The table lists the transverse speed of sound and elastic constant C33 of 10 crystals of two elements, calculated with MACE-MPA-0 in MACE.

| crystal | transverse speed of sound (km/s) | C33 (GPa) |
|---|---|---|
| NbMo2 (CdI2 type) | 3.12 | 362.78 |
| TiW2 (CdI2 type) | 2.59 | 356.10 |
| Mn2W (P6_3/mmc) | 2.64 | 354.76 |
| Ni3Pd (P-6m2) | 2.83 | 321.44 |
| HfIr (P4/mmm) | 1.50 | 284.01 |
| FePd4 (R-3m) | 2.27 | 275.45 |
| ZnO (wurtzite) | 2.72 | 202.24 |
| MoPb2 (P6_422) | 1.57 | 166.96 |
| MoSn2 (I4/mmm) | 2.12 | 143.68 |
| In5Ag (P4/mmm) | 0.78 | 41.70 |

A higher transverse speed of sound is, in most cases, accompanied by a higher elastic constant C33. The trend does not hold for Ni3Pd and TiW2. Although the transverse speed of sound of Ni3Pd is higher (2.83 km/s compared with 2.59 km/s), its elastic constant C33 is lower, at 321.44 GPa against 356.10 GPa.